What follows is a table of 7 hydrogen vacancies together with their maximum atomic spin moment, gap between filled and empty levels and outward shift of the neighbours, each value calculated with PBE in GPAW 26.7.0.

```
crystal   crystal structure                                            defect  max. spin moment of an atom (μB)  gap between filled and empty levels (eV)  mean outward shift of neighbours (Å)
AlH3                  Fd-3m                       H vacancy, cell of 63 atoms                              0.08                                       0.5                                 -0.04
K2PtH6                Fm-3m                       H vacancy, cell of 35 atoms                              0.29                                       0.7                                  0.02
CsH               CsCl type                       H vacancy, cell of 31 atoms                              0.01                                       0.4                                  0.06
CaCdH4O4                  –  H vacancy (site 2 of 2), sheet, cell of 19 atoms                              0.42                                       0.5                                  0.11
LiHS                   Pcca         H vacancy (site 2 of 2), cell of 47 atoms                              0.41                                       0.2                                  0.17
LiH               rock salt                       H vacancy, cell of 53 atoms                              0.02                                       0.7                                  0.05
CsHF2                I4/mcm                       H vacancy, cell of 31 atoms                              0.37                                       1.6                                 -0.14
```

In general, a larger outward shift of the neighbours goes along with a smaller gap between filled and empty levels in these crystals, with some exceptions. The comparison between the H vacancy in LiH and the H vacancy in AlH3 departs from this pattern, since the H vacancy in LiH has the larger outward shift of the neighbours, 0.05 Å against -0.04 Å, while its gap between filled and empty levels is larger, 0.7 eV against 0.5 eV. The largest outward shift of the neighbours in this set belongs to the H vacancy in LiHS (0.17 Å), and the smallest outward shift of the neighbours belongs to the H vacancy in CsHF2 (-0.14 Å).